**Computed change in volume per atom and maximum gap near the Fermi level for point defects in crystals that contain oxygen**

We calculated the change in volume per atom and maximum gap near the Fermi level of 10 point defects in crystals that contain oxygen with LDA in VASP 6.6.1 and list the results below.

| crystal | crystal structure | defect | change in volume (%) | max. gap near the Fermi level (eV) |
|---|---|---|---|---|
| AlCuO2 | R-3m | Cd-doped, cell of 28 atoms | 2.7 | 1.24 |
| KLaTi2O6 | P4/mmm | Sc-doped, cell of 40 atoms | −0.2 | 2.09 |
| SrTiO3 | cubic perovskite | Ga-doped, cell of 40 atoms | 0.0 | 1.89 |
| Sr3Ca2O5 | C2/m | Ba-doped, cell of 30 atoms | 1.6 | 3.00 |
| BaTiO3 | Amm2 | 25% Ni, +1% biaxial strain in the (001) plane | −1.7 | 0.90 |
| SnSiO4 | Pc | B-doped, cell of 24 atoms | −8.7 | 1.41 |
| ScIn3O6 | R3 | Mg-doped, cell of 40 atoms | −0.5 | 2.24 |
| Ba3ZrHf2O9 | P4/mmm | Ga-doped, cell of 30 atoms | −1.7 | 3.27 |
| Ta2O5 | Cmmm | Nb-doped, cell of 28 atoms | −0.1 | 1.97 |
| CaZrO3 | P3m1 | Hf-doped, +2% biaxial strain in the (0001) plane, cell of 30 atoms | −0.1 | 3.54 |

Across the table, the change in volume per atom varies without evident dependence on the maximum gap near the Fermi level. The maximum gap near the Fermi level ranges from 0.90 eV for BaTiO3 with 25% Ni to 3.54 eV for Hf-doped CaZrO3. A mean maximum gap near the Fermi level of 1.63 eV is found for the 3 crystals that contain titanium, compared with 2.38 eV for all others.